# Longitudinal speed of sound, transverse speed of sound and minimum direct gap of crystals that contain germanium, as calculated

Let's start with the table. It holds the longitudinal speed of sound, transverse speed of sound and minimum direct gap of 15 crystals that contain germanium, all computed with PBEsol in VASP 6.6.1.

```
crystal       structure  longitudinal speed of sound (km/s)  transverse speed of sound (km/s)  minimum direct gap (eV)
Cd2GeO4           I-42d                               4.152                               1.8                    1.041
Hf5GeN8              Pm                               4.754                               2.3                    1.380
Ge2SnS3            P3m1                               4.247                               2.4                    0.215
Hf3GeO8             R-3                               6.407                               3.3                    4.059
SiGe5             I-4m2                               5.394                               3.3                    0.443
ZrGeO4            I-4m2                               7.068                               3.3                    3.391
Ge3PbO8            Immm                               6.447                               3.4                    0.405
Zr3Ge3N8           R-3m                               7.117                               3.5                    1.478
Ti2SiGeN4O2          P1                               6.817                               3.6                    2.554
SiGe         I2_12_12_1                               6.313                               3.8                    0.598
ZrHfSiGeO8        I-4m2                               7.508                               4.0                    4.831
Mg2TiGeO6          C2/m                               7.750                               4.1                    2.419
Zr2SiGeO8         I-4m2                               8.174                               4.3                    4.857
ZrGe2O6           P-31m                               8.088                               4.5                    3.701
Ge2SiN4          spinel                               9.495                               5.8                    1.650
```

The minimum direct gap spans from 0.215 eV for Ge2SnS3 up to 4.857 eV for Zr2SiGeO8. The longitudinal speed of sound and the minimum direct gap mostly go up together here. Where the longitudinal speed of sound is higher, the minimum direct gap is usually larger too.

One pair that breaks the pattern is Ge2SiN4 and Hf3GeO8. The longitudinal speed of sound of Ge2SiN4 is 9.495 km/s and that of Hf3GeO8 is 6.407 km/s, yet the minimum direct gap of Ge2SiN4, 1.650 eV, is smaller than the 4.059 eV of Hf3GeO8. There is a further exception when you compare Ge3PbO8 with Hf5GeN8. The longitudinal speed of sound of Ge3PbO8 is higher (6.447 km/s versus 4.754 km/s). Its minimum direct gap is nevertheless smaller, 0.405 eV against 1.380 eV for Hf5GeN8. The 5 crystals that contain zirconium have a mean minimum direct gap of 3.652 eV. For the rest, the mean is 1.476 eV. Calculations like these do not tell us whether all of these crystals can be made, and some exist only on paper.